This table gives calculated values, not measured ones: the minimum direct gaps of 11 crystals that contain molybdenum, obtained with PBE in GPAW 26.7.0. The crystal structures come from a prior relaxation with PBE+D3(BJ). The mean atomic mass column derives from the formula of each crystal, not from the calculations.

```
crystal     structure  mean atomic mass (u)  minimum direct gap (eV)
WMoTe4           C2/m                131.70                    0.906
MoTeSe          P-3m1                100.84                    1.263
WMoSe4           C2/m                 99.28                    1.199
Mo4Te3Se5        P3m1                 96.79                    0.947
Mo4Te2Se5S         Pm                 88.83                    0.998
WMoSe2S2         P3m1                 83.64                    1.436
Mo2TeSeS2        P3m1                 77.10                    0.548
Mo2Se3S         P-3m1                 76.81                    1.421
W3MoS8           Pmm2                 75.33                    1.446
WMoS4            C2/m                 68.01                    1.550
MoS2              R3m                 53.36                    1.751
```

- MoS2 has the largest minimum direct gap in the table, at 1.751 eV, and Mo2TeSeS2 the smallest, at 0.548 eV.
- In general, the minimum direct gap falls as the mean atomic mass rises, although not in every case.
- The tendency does not hold between MoTeSe and Mo2TeSeS2: the mean atomic mass is 100.84 u for MoTeSe and 77.10 u for Mo2TeSeS2, but the minimum direct gap is 1.263 eV for MoTeSe and 0.548 eV for Mo2TeSeS2, so MoTeSe has the larger minimum direct gap.

Some of the crystals here exist only on paper, and calculations like these do not tell which of them can be made.